We calculate the maximum atomic spin moment, volume per atom and band gap on the k-point mesh of 12 crystals that contain yttrium with PBE+U in VASP, and the table below gives the results. A gap below 0.1 eV counts as zero. We add the mean atomic mass from the formula. It is not a result of the calculations.

| crystal | mean atomic mass (u) | max. spin moment of an atom (μB) | volume per atom (Å³) | gap on the k-point mesh (eV) |
|---|---|---|---|---|
| EuY2S4 (I-42d) | 65.43 | 6.7 | 21.85 | 1.3 |
| Gd2Y6Rh5B12 (C2/m) | 59.69 | 6.9 | 14.62 | 0.0 |
| GdYFe2O6 (Pmc2_1) | 45.38 | 6.8 | 11.70 | 2.9 |
| BaYFe4O7 (P1) | 43.20 | 4.2 | 14.40 | 1.9 |
| YFeTeO6 (P-31c) | 40.93 | 4.3 | 12.79 | 2.5 |
| Y2CrMoO7 (Imma) | 39.80 | 3.0 | 12.20 | 0.9 |
| YNiO3 (Pnma) | 39.12 | 1.4 | 10.95 | 0.0 |
| Y2MnFeO6 (P2_1/c) | 38.46 | 4.2 | 11.59 | 0.8 |
| Y2MnCrO6 (P2_1/c) | 38.07 | 3.9 | 11.52 | 1.2 |
| K3YNi2O6 (Pnnm) | 34.96 | 1.9 | 18.72 | 1.6 |
| YVO4 (I4_1/amd) | 33.97 | 0.0 | 13.75 | 3.0 |
| KYV2O7 (P4/mmm) | 31.08 | 0.0 | 13.15 | 0.5 |

Averaged over the 4 crystals that contain iron, the band gap on the k-point mesh is 2.0 eV, against 1.1 eV for the remaining crystals. We find no clear link between band gap on the k-point mesh and volume per atom here.